The following table holds the band gaps of 11 crystals that contain oxygen. The values come from calculations in VASP with r2SCAN. The column of mean atomic mass is derived from the formula alone.

| crystal | structure | band gap (eV) | mean atomic mass (u) |
|---|---|---|---|
| FeSbO4 | I-4m2 | 2.31 | 40.27 |
| Sb2O3 | Pccn | 2.50 | 58.30 |
| AgAuO2 | R-3m | 0.00 | 84.21 |
| Gd2CuO4 | I4/mmm | 0.00 | 63.15 |
| SrCaSn2O6 | Fm-3m | 2.35 | 46.11 |
| MoSeO | P4/nmm | 0.00 | 63.64 |
| Ba2TaInO6 | P4/mmm | 0.98 | 66.64 |
| WPbO4 | Pnna | 2.68 | 75.84 |
| Rb2HgO2 | I4/mmm | 2.52 | 80.70 |
| RhO2 | rutile | 0.00 | 44.97 |
| CdCu2SnO4 | P-3m1 | 0.00 | 52.78 |

Ordering the crystals by band gap gives no recognisable order in the mean atomic mass. A similar band gap does not imply a similar mean atomic mass: Sb2O3 has 2.50 eV and 58.30 u, Rb2HgO2 has 2.52 eV and 80.70 u.